The surface energy and work function of 7 films with (10-11) faces were calculated with LDA by means of VASP. The values are reported in the table below.

```
crystal          crystal structure   film  surface energy (J/m²)  work function (eV)
Te(10-11)                   P3_221  5.3 Å                   0.45                 4.8
RhPb(10-11)                 P6/mmm  7.6 Å                   1.23                 4.4
Co2PdSi6(10-11)              P-3m1  9.3 Å                   1.43                 5.3
Cu4Au(10-11)                  R-3m  4.6 Å                   1.59                 5.0
CuPt(10-11)                   R-3m  4.6 Å                   2.11                 5.8
Mo2N(10-11)                   R-3m  4.9 Å                   2.60                 4.4
AlNi(10-11)                 P6/mmm  7.6 Å                   2.62                 4.5
```

The highest surface energy in the table is found for AlNi(10-11) (2.62 J/m²), and the lowest surface energy for Te(10-11) (0.45 J/m²). For these crystals, knowledge of the surface energy gives no clear indication of the work function.